For 7 sheets that contain oxygen, the band gap and electron affinity were calculated with r2SCAN+D4 using VASP, and the results are given below. The crystal structures used here had been relaxed beforehand with PBE+D3(BJ).

```
crystal             form  band gap (eV)  electron affinity (eV)
AlOF            2 layers           6.51                    1.88
MgH2O2          2 layers           4.13                    0.62
CaCdH4O4        3 layers           3.30                    1.55
Bi4BrCl3O4  single layer           3.07                    4.61
BiClO           3 layers           3.07                    4.75
LiIO4           4 layers           2.31                    6.56
SI2O6           2 layers           2.30                    5.32
```

The largest band gap in the table is found for AlOF (6.51 eV), the smallest for SI2O6 (2.30 eV). A tendency is seen for the band gap to be smaller where the electron affinity is larger. An exception to this tendency is AlOF: its electron affinity is larger than that of MgH2O2 (1.88 eV against 0.62 eV), yet its band gap is larger (6.51 eV against 4.13 eV).